### Maximum zone-centre phonon frequency without LO shift and mean nearest-neighbour distance of crystals of space group I4/mmm

For 14 crystals of space group I4/mmm I computed the maximum zone-centre phonon frequency without LO shift and mean nearest-neighbour distance with PBEsol in the unnamed code, and the results are collected in the table below.

| crystal | max. phonon at Γ, no LO shift (cm⁻¹) | mean nearest-neighbour distance (Å) |
|---|---|---|
| CaC2 | 1864.7 | 1.69 |
| Ga2BC2 | 1528.1 | 1.69 |
| Ta2O5 | 1037.6 | 1.91 |
| Mo2Pb3O7 | 621.9 | 2.13 |
| Zn3Ge2As2O2 | 559.6 | 2.33 |
| Si | 532.8 | 2.34 |
| Cu5BrCl4 | 223.4 | 2.45 |
| NbAl5Ni2 | 372.5 | 2.49 |
| V7Ir | 317.5 | 2.54 |
| SrRu2As2 | 280.5 | 2.59 |
| TiGe3 | 215.8 | 2.69 |
| EuAl4 | 402.0 | 2.71 |
| Nb2V | 205.2 | 2.72 |
| BaPd2As2 | 181.9 | 2.72 |

On the whole, a larger mean nearest-neighbour distance goes along with a lower maximum zone-centre phonon frequency without LO shift in this set. The trend breaks for EuAl4 relative to Cu5BrCl4, where a larger mean nearest-neighbour distance (2.71 Å rather than 2.45 Å) comes with a maximum zone-centre phonon frequency without LO shift that is higher, namely 402.0 cm⁻¹ rather than 223.4 cm⁻¹.